## Computed mean nearest-neighbour distance, minimum direct gap and ionisation energy across films that contain antimony

We calculate mean nearest-neighbour distance, minimum direct gap and ionisation energy for 13 films that contain antimony with PBE, using VASP, and list them below.

| crystal | crystal structure | film | mean nearest-neighbour distance (Å) | minimum direct gap (eV) | ionisation energy (eV) |
|---|---|---|---|---|---|
| Al3In2Sb4As(11-20) | R3m | 8.9 Å | 2.668 | 1.1 | 4.8 |
| TiCoSb(110) | half-Heusler | 8.3 Å | 2.420 | 0.3 | 4.3 |
| Al2GaSb2As(100) | Imm2 | 10.7 Å | 2.545 | 1.1 | 4.9 |
| Ga3SbAsP(010) | Cm | 4.1 Å | 2.402 | 1.6 | 5.2 |
| In5Sb3As2(100) | I-4m2 | 6.9 Å | 2.762 | 0.5 | 4.6 |
| In5SbAsP3(11-20) | R3m | 4.3 Å | 2.573 | 1.7 | 5.2 |
| AlGaBiSb(11-20) | – | 9 Å, Bi at the surface | 2.712 | 0.7 | 4.4 |
| Al2GaSb3(010) | Imm2 | 19.8 Å | 2.688 | 0.9 | 4.7 |
| In3SbP2(100) | Imm2 | 8.7 Å | 2.609 | 1.0 | 5.0 |
| AlGaSbAs(010) | Cm | 4.2 Å | 2.483 | 1.6 | 5.3 |
| In5Sb4As(100) | I-4m2 | 9.3 Å | 2.805 | 0.6 | 4.6 |
| Ga2SbP(100) | Pmn2_1 | 8.3 Å | 2.432 | 1.6 | 5.1 |
| Al2Ga4Sb4AsP(010) | – | 9 Å, P at the surface | 2.554 | 0.7 | 4.7 |

At the top in minimum direct gap stands In5SbAsP3(11-20) with 1.7 eV, at the bottom TiCoSb(110) with 0.3 eV. A higher ionisation energy mostly goes with a larger minimum direct gap. Exceptions exist, among them In5Sb3As2(100) and AlGaBiSb(11-20). The ionisation energy of In5Sb3As2(100) is higher (4.6 eV versus 4.4 eV), while its minimum direct gap is smaller (0.5 eV versus 0.7 eV).